The following table holds calculated minimum direct gap and surface energy for 16 films with (11-20) faces. We run all calculations with PBEsol in SIESTA 5.4.2.

<table>
<tr><th>crystal</th><th>crystal structure</th><th>film</th><th>minimum direct gap (eV)</th><th>surface energy (J/m²)</th></tr>
<tr><td>Al3InN4(11-20)</td><td>P3m1</td><td>6.4 Å</td><td>1.6</td><td>1.960</td></tr>
<tr><td>MgAlInO4(11-20)</td><td>R3m</td><td>8.2 Å</td><td>1.9</td><td>1.408</td></tr>
<tr><td>GaInO3(11-20)</td><td>R3c</td><td>5.3 Å</td><td>1.4</td><td>1.272</td></tr>
<tr><td>LaYO3(11-20)</td><td>P3m1</td><td>7.6 Å</td><td>3.6</td><td>1.258</td></tr>
<tr><td>LiNbO3(11-20)</td><td>R3c</td><td>5.1 Å</td><td>3.5</td><td>1.079</td></tr>
<tr><td>SrCuSb(11-20)</td><td>P6_3/mmc</td><td>6.7 Å</td><td>0.2</td><td>1.060</td></tr>
<tr><td>Li2NbBiO6(11-20)</td><td>R-3</td><td>10.4 Å</td><td>0.9</td><td>1.053</td></tr>
<tr><td>GaInP2(11-20)</td><td>P3m1</td><td>8.0 Å</td><td>1.8</td><td>0.645</td></tr>
<tr><td>Ge7C(11-20)</td><td>P3m1</td><td>3.8 Å</td><td>0.5</td><td>0.602</td></tr>
<tr><td>Ga3SbAs2(11-20)</td><td>P3m1</td><td>8.2 Å</td><td>1.2</td><td>0.588</td></tr>
<tr><td>AlGaAsN(11-20)</td><td>P3m1</td><td>5.3 Å</td><td>0.9</td><td>0.531</td></tr>
<tr><td>Ga3Sb2As(11-20)</td><td>P3m1</td><td>4.2 Å</td><td>1.5</td><td>0.486</td></tr>
<tr><td>Ga2InSbAs2(11-20)</td><td>P3m1</td><td>8.5 Å</td><td>0.9</td><td>0.457</td></tr>
<tr><td>CdHgS2(11-20)</td><td>R3m</td><td>6.2 Å</td><td>1.5</td><td>0.455</td></tr>
<tr><td>CdHg4S5(11-20)</td><td>R3m</td><td>8.3 Å</td><td>1.2</td><td>0.357</td></tr>
<tr><td>Cs2TiBr3Cl3(11-20)</td><td>R3m</td><td>3.7 Å</td><td>2.0</td><td>0.145</td></tr>
</table>

The table places Al3InN4(11-20) at one end of the surface energy range, with 1.960 J/m², and Cs2TiBr3Cl3(11-20) at the other, with 0.145 J/m². The surface energy does not follow the minimum direct gap in any clear way here. A mean surface energy of 1.300 J/m² holds for the 3 crystals that contain aluminium, against 0.727 J/m² for the remaining ones.